A table of electron affinity, ionisation energy and minimum direct gap for single layers

The table below lists the electron affinity, ionisation energy and minimum direct gap of 9 single layers, all calculated with r2SCAN in the unnamed code. These calculations start from structures that had already been relaxed with rVV10.

| crystal | electron affinity (eV) | ionisation energy (eV) | minimum direct gap (eV) |
|---|---|---|---|
| SnS2 | 5.33 | 7.155 | 2.1 |
| Al2Ge2Se5 | 5.23 | 5.489 | 1.2 |
| AlB3P4 | 4.87 | 5.495 | 0.8 |
| FePTe3 | 4.82 | 5.099 | 0.4 |
| Sc2TeSe2 | 4.62 | 6.044 | 1.7 |
| PdS2 | 4.51 | 5.811 | 1.8 |
| Ge2BrN | 4.43 | 5.708 | 1.4 |
| SnSb2Te4 | 4.21 | 5.029 | 0.9 |
| SnSe | 3.31 | 4.582 | 1.3 |

FePTe3 has the smallest minimum direct gap in the set, 0.4 eV, while that of SnS2 is the largest, at 2.1 eV. A higher ionisation energy generally goes with a larger minimum direct gap here, although individual crystals may not follow it. The rule does not hold for every pair. AlB3P4 has a higher ionisation energy than SnSe (5.495 eV against 4.582 eV), yet a smaller minimum direct gap (0.8 eV against 1.3 eV).